**Calculated maximum atomic spin moment and density of states near the Fermi level for molybdenum-doped crystals**

The values of maximum atomic spin moment and density of states near the Fermi level shown here for 14 molybdenum-doped crystals were obtained from calculations with PBE, run in VASP.

| crystal | crystal structure | defect | max. spin moment of an atom (μB) | DOS within 0.4 eV of the Fermi level (states/eV per atom) |
|---|---|---|---|---|
| TiNbCo4 | F-43m | Mo-doped, cell of 24 atoms | 0.434 | 1.56 |
| ZrHfCrN3 | P3m1 | Mo-doped, cell of 36 atoms | 2.290 | 0.32 |
| Mn2AlB2 | Cmmm | Mo-doped, cell of 25 atoms | 0.588 | 0.57 |
| Zr2VCoH6 | Amm2 | Mo-doped, cell of 30 atoms | 1.029 | 0.44 |
| ZrNi5 | F-43m | Mo-doped, cell of 24 atoms | 0.001 | 1.08 |
| MnGa4 | Im-3m | Mo-doped, cell of 30 atoms | 1.167 | 0.33 |
| Zr3VN4 | Pm-3m | Mo-doped, cell of 32 atoms | 1.931 | 0.36 |
| Fe3Re | P6_3/mmc | Mo-doped, cell of 24 atoms | 0.053 | 1.10 |
| Al2CoRu | Heusler | Mo-doped, cell of 32 atoms | 1.099 | 0.51 |
| V2AlO4 | I4_1/amd | Mo-doped, cell of 28 atoms | 2.104 | 0.35 |
| TaAlRu2 | P4/mmm | Mo-doped, cell of 32 atoms | 0.478 | 0.34 |
| Zr2HfCrN4 | R3m | Mo-doped, cell of 32 atoms | 2.292 | 0.32 |
| Fe2CoNiB4 | Pm | Mo-doped, cell of 32 atoms | 1.158 | 0.58 |
| HfFe2 | cubic Laves | Mo-doped, cell of 24 atoms | 1.949 | 0.85 |

- The 3 crystals that contain nitrogen have a mean density of states near the Fermi level of 0.33 states/eV per atom, compared with 0.70 states/eV per atom for the others.
- As a rule, though not without exceptions, the density of states near the Fermi level is lower for crystals whose maximum atomic spin moment is larger.
- A departure from this pattern is seen for Mo-doped HfFe2 and Mo-doped TaAlRu2. Their maximum atomic spin moments are 1.949 μB and 0.478 μB, so Mo-doped HfFe2 has the larger maximum atomic spin moment, but the densities of states near the Fermi level are 0.85 states/eV per atom and 0.34 states/eV per atom, so the density of states near the Fermi level of Mo-doped HfFe2 is higher.